Below you find the densities of states near the Fermi level of 10 crystals of space group P-6m2. None of these values were measured. They were calculated with LDA in SIESTA 5.4.2. The crystal structures were relaxed before these calculations. This was done with another method, PBEsol. One column is different from the others. The mean atomic mass comes from the formula, not from the calculations.

```
crystal,DOS within 0.2 eV of the Fermi level (states/eV per atom),mean atomic mass (u)
Ta3W2N5,0.365,98.06
RhRu3,0.839,101.53
Rh3Ru7,0.981,101.62
GaAu2Si2B,0.230,88.44
NiAuPd2Ge2,0.541,102.29
ZrHf3N4,0.260,85.34
GaAg2Si2B,0.207,58.74
ZrWN2,0.171,75.77
GaCu2Si2B,0.266,43.97
GaAu2BC2,0.265,83.08
```

A pattern appears when we sort by density of states near the Fermi level. As the density of states near the Fermi level becomes higher, the mean atomic mass mostly becomes higher. Some crystals may break the pattern. Not every crystal follows this trend. Compare GaCu2Si2B with GaAu2Si2B. GaCu2Si2B has the higher density of states near the Fermi level of the two, 0.266 states/eV per atom against 0.230 states/eV per atom. Yet its mean atomic mass is lower, 43.97 u against 88.44 u. Let us start with the density of states near the Fermi level. Rh3Ru7 has the highest density of states near the Fermi level in the table, at 0.981 states/eV per atom. ZrWN2 has the lowest, at 0.171 states/eV per atom. Consider GaCu2Si2B 0.266 states/eV per atom, GaAg2Si2B 0.207 states/eV per atom, GaAu2Si2B 0.230 states/eV per atom. From one crystal to the next, one element moves down its group. The density of states near the Fermi level goes up at some steps and down at others.